Table of minimum direct gap, ionisation energy and surface energy for films that contain aluminium

Unnamed-code calculations at the r2SCAN level gave the minimum direct gap, ionisation energy and surface energy of the 9 films that contain aluminium listed here.

| crystal | crystal structure | film | minimum direct gap (eV) | ionisation energy (eV) | surface energy (J/m²) |
|---|---|---|---|---|---|
| ZnAlInO4(11-20) | R3m | 8.2 Å | 2.31 | 6.2 | 1.302 |
| AlInCu2O4(10-10) | P-3m1 | 10.6 Å | 1.13 | 4.9 | 0.595 |
| Al2GaP3(11-20) | P3m1 | 3.9 Å | 2.64 | 6.2 | 0.786 |
| AlN(110) | zinc blende | 13.9 Å | 3.43 | 5.8 | 2.520 |
| GaAlAs2(110) | I-42d | 10.0 Å | 1.60 | 5.4 | 0.803 |
| Al5GaN6(10-10) | P31m | 14.1 Å | 3.49 | 6.0 | 2.497 |
| AlGaAsN(11-20) | P3m1 | 10.6 Å | 0.64 | 4.7 | -0.171 |
| AlP(10-10) | wurtzite | 13.4 Å | 2.31 | 5.9 | 0.918 |
| AlGaAsP(010) | Cm | 5.9 Å | 0.70 | 5.6 | 0.925 |

Where the surface energy is higher, the minimum direct gap is mostly larger as well. Compare AlGaAsP(010) and Al2GaP3(11-20): the surface energy is 0.925 J/m² against 0.786 J/m², the minimum direct gap 0.70 eV against 2.64 eV, so AlGaAsP(010) combines a higher surface energy with a minimum direct gap that is smaller. The minimum direct gap of AlP(10-10) is 2.31 eV, that of AlGaAsP(010) 0.70 eV, although their surface energy is nearly the same (0.918 J/m² against 0.925 J/m²).